### Minimum direct gap, maximum zone-centre phonon frequency without LO shift and density of crystals of space group P3m1

For 9 crystals of space group P3m1, the minimum direct gap, maximum zone-centre phonon frequency without LO shift and density were calculated with r2SCAN+D4 in the unnamed plane-wave code, and the results are collected below.

\begin{tabular}{lrrr}
\hline
crystal & minimum direct gap (eV) & max. phonon at Γ, no LO shift (cm⁻¹) & density (g/cm³) \\
\hline
GaAlN2 & 3.48 & 727.65 & 4.791 \\
Al2AsP & 2.41 & 449.59 & 3.088 \\
Al4Te2SeS & 1.75 & 457.13 & 3.591 \\
InAlN2 & 1.42 & 730.56 & 5.496 \\
Ga2AsP & 1.22 & 378.70 & 4.802 \\
Cd4SeS3 & 1.21 & 297.62 & 5.003 \\
In2AsP & 0.56 & 330.93 & 5.194 \\
SrZnCdAs2 & 0.54 & 192.13 & 5.753 \\
Ga3InTeSe3 & 0.28 & 295.55 & 5.227 \\
\hline
\end{tabular}

The highest maximum zone-centre phonon frequency without LO shift belongs to InAlN2 (730.56 cm⁻¹) and the lowest to SrZnCdAs2 (192.13 cm⁻¹). On the whole, the minimum direct gap is larger where the maximum zone-centre phonon frequency without LO shift is higher, although the rule is not strict.

Not every pair fits, however. Compared with Al2AsP, InAlN2 has the higher maximum zone-centre phonon frequency without LO shift, 730.56 cm⁻¹ against 449.59 cm⁻¹, and still its minimum direct gap of 1.42 eV is smaller than the 2.41 eV of Al2AsP. GaAlN2 and InAlN2 have nearly the same maximum zone-centre phonon frequency without LO shift, 727.65 cm⁻¹ and 730.56 cm⁻¹, but clearly different minimum direct gaps, 3.48 eV and 1.42 eV. The maximum zone-centre phonon frequency without LO shift falls step by step along Al2AsP 449.59 cm⁻¹, Ga2AsP 378.70 cm⁻¹, In2AsP 330.93 cm⁻¹, where one element is replaced by the next one down its group.

Calculations like these cannot confirm that every one of these crystals is obtainable, and a number of them exist only on paper.